## Calculated lattice parameter a, density and lattice parameter b for crystals of space group Pmm2 that contain selenium

The table holds calculated lattice parameter a, density and lattice parameter b. It covers 6 crystals of space group Pmm2 that contain selenium. The calculations used SCAN in VASP. The mean atomic mass is not a calculated result. It follows from the formula.

\begin{tabular}{lrrrr}
\hline
crystal & a (Å) & density (g/cm³) & b (Å) & mean atomic mass (u) \\
\hline
Ge2SeS & 3.83 & 4.93 & 5.54 & 64 \\
MgHgTeSe & 4.47 & 5.86 & 4.46 & 108 \\
ZnHgSeS & 4.03 & 6.54 & 4.09 & 94 \\
CdHgTeSe & 4.49 & 6.81 & 4.48 & 130 \\
ZnHgTeSe & 4.30 & 6.93 & 4.33 & 118 \\
HgSnTeSe & 4.39 & 7.66 & 5.72 & 131 \\
\hline
\end{tabular}

CdHgTeSe has the largest lattice parameter a in the table, 4.49 Å. Ge2SeS has the smallest lattice parameter a, 3.83 Å. In most cases a higher mean atomic mass goes with a larger lattice parameter a. This is a tendency, not a law. An exception: ZnHgTeSe has a higher mean atomic mass than MgHgTeSe (118 u against 108 u). Its lattice parameter a is smaller all the same (4.30 Å against 4.47 Å).